The density and volume per atom of 9 crystals that contain aluminium in this table come from PBE calculations in VASP. The atomic mass column is taken from the chemical formula alone.

\begin{tabular}{lrrrr}
\hline
crystal & structure & density (g/cm³) & volume per atom (Å³) & mean atomic mass (u) \\
\hline
AlGa2In2N5 & I-4m2 & 5.900 & 13.1 & 47 \\
Al4NiPt2Ru & Pmmm & 9.947 & 13.7 & 82 \\
AlIn4N5 & R3m & 6.170 & 15.0 & 56 \\
Al2Mo & antifluorite & 4.415 & 18.8 & 50 \\
Al4InCuS8 & R3m & 3.411 & 18.9 & 39 \\
Al2Ga2AsP3 & R3m & 3.483 & 21.5 & 45 \\
AlGaAsP & R3m & 3.786 & 22.2 & 51 \\
HgAl2Se4 & spinel & 5.693 & 23.8 & 81 \\
Al4AsPTe3 & P-6m2 & 4.114 & 26.8 & 66 \\
\hline
\end{tabular}

- Crystals with a higher density mostly have a higher mean atomic mass as well.
- The trend fails for AlGa2In2N5 against Al4AsPTe3. Density: 5.900 g/cm³ and 4.114 g/cm³. Mean atomic mass: 47 u and 66 u. So AlGa2In2N5 has the higher density, yet its mean atomic mass is lower.
- Density is mean atomic mass over volume per atom. For Al4AsPTe3 the mass is larger, but the volume, 26.8 Å³ against 13.1 Å³ for AlGa2In2N5, is larger still. So Al4AsPTe3 is less dense.
- Al4NiPt2Ru has the highest density in the table, 9.947 g/cm³, and Al4InCuS8 the lowest, 3.411 g/cm³.
- Averaged over the 3 crystals that contain phosphorus, the density is 3.794 g/cm³. The remaining crystals average 5.923 g/cm³.

PBE tends to overestimate volumes slightly, so the densities here are likely slightly too low. These calculations do not show whether all of these crystals can be made. Some exist only on paper.